Calculation setup: r2SCAN, code VASP. The table gives ionisation energy, band gap and electron affinity for 12 films with (110) faces.

\begin{tabular}{lrrrrr}
\hline
crystal & crystal structure & film & ionisation energy (eV) & band gap (eV) & electron affinity (eV) \\
\hline
Si(110) & Ia-3 & 9.3 Å, H-capped & 4.673 & 0.77 & 3.9 \\
Ga2GeS(110) & I-42d & 7.9 Å & 5.115 & 1.23 & 3.9 \\
SiGe(110) & zinc blende & 4.0 Å, H-capped & 5.143 & 2.44 & 2.7 \\
CuInS2(110) & I-42d & 9.7 Å & 5.212 & 0.91 & 4.3 \\
CdGeAs2(110) & I-42d & 8.6 Å & 5.214 & 0.81 & 4.4 \\
CuCl(110) & zinc blende & 5.6 Å & 5.493 & 1.78 & 3.7 \\
AlAs(110) & zinc blende & 18.1 Å & 5.610 & 1.31 & 4.3 \\
ZnTe(110) & zinc blende & 4.4 Å & 5.617 & 2.72 & 2.9 \\
AlP(110) & zinc blende & 17.4 Å & 5.957 & 1.51 & 4.4 \\
CdHgS2(110) & Pmn2\_1 & 14.6 Å & 5.957 & 1.23 & 4.7 \\
CdZnS2(110) & I-42d & 7.9 Å & 6.297 & 2.46 & 3.8 \\
LuVO4(110) & I4\_1/amd & 10.0 Å & 7.942 & 3.06 & 4.9 \\
\hline
\end{tabular}

In most cases, the crystal with the larger band gap also has the higher ionisation energy. The tendency breaks for SiGe(110) and CdHgS2(110). Although the band gap of SiGe(110) (2.44 eV) is larger than that of CdHgS2(110) (1.23 eV), the ionisation energy of SiGe(110) (5.143 eV) is lower than that of CdHgS2(110) (5.957 eV).

Ga2GeS(110) and CdGeAs2(110) are another exception: Ga2GeS(110) has the larger band gap (1.23 eV against 0.81 eV), yet its ionisation energy is lower (5.115 eV against 5.214 eV). The highest ionisation energy in the table belongs to LuVO4(110) (7.942 eV), the lowest to Si(110) (4.673 eV).